**The density and Fermi velocity of crystals of space group Cmmm**

This table brings together 8 crystals of space group Cmmm and reports their density and Fermi velocity, which we compute with r2SCAN in VASP.

\begin{tabular}{lrr}
\hline
crystal & density (g/cm³) & mean Fermi velocity (×10⁵ m/s) \\
\hline
Ba3Co & 4.145 & 2.8 \\
Al3Ag & 4.810 & 10.8 \\
TiNbGe2 & 7.240 & 4.4 \\
NbRu & 10.208 & 4.8 \\
CuRuMo2 & 10.470 & 4.8 \\
AgPd3 & 11.449 & 3.5 \\
CuIr & 15.820 & 4.0 \\
NbRe3 & 17.500 & 5.5 \\
\hline
\end{tabular}

Across the table, the density and the Fermi velocity appear unrelated. At the top of the range in density stands NbRe3 with 17.500 g/cm³. At the bottom stands Ba3Co with 4.145 g/cm³.